## Computed band gap and maximum atomic spin moment of crystals that contain aluminium

Calculations with VASP at the rev-vdW-DF2 level supply the band gap and maximum atomic spin moment of the 8 crystals that contain aluminium assembled in the table.

| crystal | band gap (eV) | max. spin moment of an atom (μB) |
|---|---|---|
| La2AlCoO6 (P4/mmm) | 0.0 | 0.480 |
| TiAlSb2O6 (Pmm2) | 0.0 | 0.534 |
| TiAl3O6 (R3) | 0.0 | 0.866 |
| AlFe3C (Pm-3m) | 0.0 | 1.065 |
| AlCoAs2O6 (Pmm2) | 0.4 | 2.760 |
| AlCoSb2O6 (Pmm2) | 0.2 | 2.779 |
| AlCoBi2O6 (Pmm2) | 0.2 | 2.819 |
| Cr3AlCl4O4 (Amm2) | 0.8 | 2.826 |

In most of these crystals a larger band gap is matched by a larger maximum atomic spin moment, although this holds as a tendency rather than a rule. A counterexample is provided by AlCoAs2O6, whose band gap is larger than that of AlCoBi2O6 (0.4 eV against 0.2 eV) while its maximum atomic spin moment is smaller (2.760 μB against 2.819 μB).